The table lists the density of states near the Fermi level and work function of 12 films that contain zirconium. All values were calculated with r2SCAN in GPAW 26.7.0. The crystal structures had been relaxed with PBEsol before these calculations.

| crystal | crystal structure | film | DOS within 0.2 eV of the Fermi level (states/eV per atom) | work function (eV) |
|---|---|---|---|---|
| Zr5Be3Ga2B5(11-20) | – | 8 Å, Ga at the surface | 0.4 | 4.507 |
| ZrHf2WC4(010) | C2/m | 6.4 Å | 0.4 | 3.580 |
| Zr2Ag(001) | I4/mmm | 11.9 Å | 1.2 | 3.776 |
| ZrRuAs(10-10) | P-62m | 22.7 Å | 0.6 | 3.706 |
| ZrHfSi2(010) | Pmc2_1 | 15.7 Å | 0.5 | 3.896 |
| ZrHfN2(100) | Pmmn | 7.9 Å | 0.5 | 3.967 |
| ZrTa(111) | – | 10 Å, Ta at the surface | 1.7 | 4.596 |
| ZrB12(001) | Fm-3m | 3.7 Å | 0.4 | 6.064 |
| Zr2Ir(101) | I4/mcm | 4.3 Å | 1.1 | 3.648 |
| ZrRu(110) | – | 11 Å, Ru at the surface | 0.6 | 4.221 |
| ZrSi2(001) | Fddd | 11.2 Å | 0.4 | 3.315 |
| ZrTiSi2(100) | Pmn2_1 | 3.7 Å | 0.6 | 4.038 |

The work function is largest for ZrB12(001), at 6.064 eV. It is smallest for ZrSi2(001), at 3.315 eV. In this set, the work function does not follow the density of states near the Fermi level in any clear way.